VASP 6.6.1 calculations with revTPSS supplied the ionisation energy, minimum direct gap and electron affinity of the 9 films that contain indium tabulated below. The geometries used here come from an earlier relaxation with PBEsol.

```json
[
  {"crystal": "AlIn2N3(010)", "crystal structure": "Imm2", "film": "10.2 Å", "ionisation energy (eV)": 5.025, "minimum direct gap (eV)": 0.7, "electron affinity (eV)": 4.337},
  {"crystal": "Y2Sc2InN5(010)", "crystal structure": "Immm", "film": "9.3 Å", "ionisation energy (eV)": 3.591, "minimum direct gap (eV)": 0.8, "electron affinity (eV)": 2.846},
  {"crystal": "GaIn2As2P(010)", "crystal structure": "Cm", "film": "6.2 Å", "ionisation energy (eV)": 5.042, "minimum direct gap (eV)": 0.9, "electron affinity (eV)": 4.641},
  {"crystal": "YSc2InN4(100)", "crystal structure": "I-4m2", "film": "9.3 Å", "ionisation energy (eV)": 3.642, "minimum direct gap (eV)": 1.1, "electron affinity (eV)": 2.536},
  {"crystal": "AlGaInAs3(11-20)", "crystal structure": "P3m1", "film": "8.2 Å", "ionisation energy (eV)": 5.126, "minimum direct gap (eV)": 1.4, "electron affinity (eV)": 4.026},
  {"crystal": "InAlN2(110)", "crystal structure": "P4/mmm", "film": "8.8 Å", "ionisation energy (eV)": 3.711, "minimum direct gap (eV)": 1.7, "electron affinity (eV)": 3.160},
  {"crystal": "Ga3In2SbAs4(010)", "crystal structure": "Cm", "film": "4.2 Å", "ionisation energy (eV)": 5.097, "minimum direct gap (eV)": 1.7, "electron affinity (eV)": 3.589},
  {"crystal": "Al2InAs2P(100)", "crystal structure": "I-4m2", "film": "4.1 Å", "ionisation energy (eV)": 5.309, "minimum direct gap (eV)": 1.8, "electron affinity (eV)": 3.674},
  {"crystal": "LiInSe2(110)", "crystal structure": "I-42d", "film": "8.4 Å", "ionisation energy (eV)": 6.090, "minimum direct gap (eV)": 2.1, "electron affinity (eV)": 3.987}
]
```

Crystals with a larger minimum direct gap tend to have a higher ionisation energy as well. Compared with AlIn2N3(010), YSc2InN4(100) has a larger minimum direct gap, 1.1 eV against 0.7 eV. Even so, its ionisation energy of 3.642 eV is lower than that of AlIn2N3(010), 5.025 eV.